## The outward shift of the neighbours and maximum shift of a host atom of point defects in crystals that contain selenium

The table lists the outward shift of the neighbours and maximum shift of a host atom of 11 point defects in crystals that contain selenium, calculated with Stillinger-Weber in LAMMPS.

```
crystal      crystal structure                                                                                        defect  mean outward shift of neighbours (Å)  max. shift of a host atom (Å)
Zn3Cd3Se2S4               P3m1                                                    Zn vacancy (site 3 of 3), cell of 35 atoms                                −0.406                            0.4
Zn4Te3Se                 P-4m2                                                   Zn vacancy (next to 4 Te), cell of 31 atoms                                −0.383                            0.4
Zn2TeSe                   P3m1  Zn vacancy (next to 1 Se and 3 Te), +3% biaxial strain in the (0001) plane, cell of 35 atoms                                −0.243                            0.4
Zn3Cd3Te5Se               P3m1                                                    Te vacancy (site 4 of 5), cell of 35 atoms                                −0.122                            0.1
Zn3Hg3Te5Se               P3m1                                                    Te vacancy (site 4 of 5), cell of 35 atoms                                −0.121                            0.2
ZnCd2TeSeS                Pmm2                                             Zn-on-Cd antisite (site 1 of 4), cell of 24 atoms                                −0.110                            0.1
ZnCd3Se2S2                P3m1                                    Zn-on-Cd antisite (next to 1 S and 3 Se), cell of 32 atoms                                −0.102                            0.1
ZnCd5Se3S3                P3m1                                              S-on-Se antisite (site 3 of 3), cell of 36 atoms                                −0.059                            0.1
Cd3Se2S                     Cm                                                    Cd vacancy (site 1 of 6), cell of 35 atoms                                −0.010                            0.0
Cd2SeS                    P3m1                                                            Se-on-S antisite, cell of 36 atoms                                 0.058                            0.1
ZnCdSeS                 Pmc2_1                                                            Se-on-S antisite, cell of 32 atoms                                 0.065                            0.1
```

The outward shift of the neighbours ranges from −0.406 Å for the Zn vacancy in Zn3Cd3Se2S4 to 0.065 Å for the Se-on-S antisite in ZnCdSeS. In most pairs of crystals, the one whose maximum shift of a host atom is larger has the smaller outward shift of the neighbours. The Se-on-S antisite in ZnCdSeS has a larger maximum shift of a host atom than the Cd vacancy in Cd3Se2S (0.1 Å against 0.0 Å), yet its outward shift of the neighbours is larger, at 0.065 Å against −0.010 Å. The 8 crystals that contain cadmium have a mean outward shift of the neighbours of −0.086 Å. For the others, the mean is −0.249 Å.